Outward shift of the neighbours, density of states near the Fermi level and maximum shift of a host atom calculated for nitrogen vacancies

The table below lists the outward shift of the neighbours, density of states near the Fermi level and maximum shift of a host atom of 16 nitrogen vacancies, all calculated with PBEsol in VASP.

| crystal | crystal structure | defect | mean outward shift of neighbours (Å) | DOS within 0.4 eV of the Fermi level (states/eV per atom) | max. shift of a host atom (Å) |
|---|---|---|---|---|---|
| Ba2N | R-3m | N vacancy, cell of 35 atoms | 0.152 | 0.660 | 0.16 |
| Zr2HfTiN4 | Pmm2 | N vacancy (site 3 of 4), cell of 31 atoms | 0.083 | 0.368 | 0.11 |
| ZrHf4CN4 | R3m | N vacancy (site 1 of 4), cell of 29 atoms | 0.061 | 0.280 | 0.08 |
| Zr2AlN | P6_3/mmc | N vacancy, cell of 31 atoms | 0.057 | 0.501 | 0.06 |
| ZrHfTiN3 | P3m1 | N vacancy (next to 3 Hf and 3 Ti), cell of 23 atoms | 0.051 | 0.383 | 0.08 |
| HfTiCN | R3m | N vacancy (next to 3 Hf and 3 Ti), cell of 31 atoms | 0.046 | 0.274 | 0.08 |
| TiMo3CN3 | P3m1 | N vacancy (site 2 of 3), cell of 31 atoms | 0.029 | 0.386 | 0.07 |
| Al4Ga2As3N3 | P3m1 | N vacancy (next to 4 Al), cell of 35 atoms | 0.006 | 0.200 | 0.68 |
| TaNbCN | R3m | N vacancy, cell of 27 atoms | -0.003 | 0.323 | 0.06 |
| WMo3N4 | P-6m2 | N vacancy (next to 6 Mo), cell of 31 atoms | -0.003 | 0.412 | 0.06 |
| In2PN | P3m1 | N vacancy, cell of 35 atoms | -0.005 | 0.172 | 0.65 |
| TaWMoN3 | Pmn2_1 | N vacancy (next to 2 Mo, 3 Ta and 1 W), cell of 23 atoms | -0.011 | 0.398 | 0.09 |
| Ni3N | P6_322 | N vacancy, cell of 23 atoms | -0.047 | 1.000 | 0.06 |
| HfMoN2 | P-6m2 | N vacancy (next to 3 Hf and 2 Mo), cell of 31 atoms | -0.055 | 0.418 | 0.11 |
| NbIn3N4 | Pm-3m | N vacancy (next to 6 In), cell of 31 atoms | -0.059 | 0.184 | 0.41 |
| Ga6AsN5 | P3m1 | N vacancy (site 4 of 5), cell of 35 atoms | -0.092 | 0.179 | 0.18 |

- The largest outward shift of the neighbours in the table was found for the N vacancy in Ba2N (0.152 Å), the smallest outward shift of the neighbours for the N vacancy in Ga6AsN5 (-0.092 Å).
- In this table, the outward shift of the neighbours and the density of states near the Fermi level showed no clear relation.
- A mean outward shift of the neighbours of 0.063 Å was found for the 4 crystals that contain zirconium, and one of -0.003 Å for all others.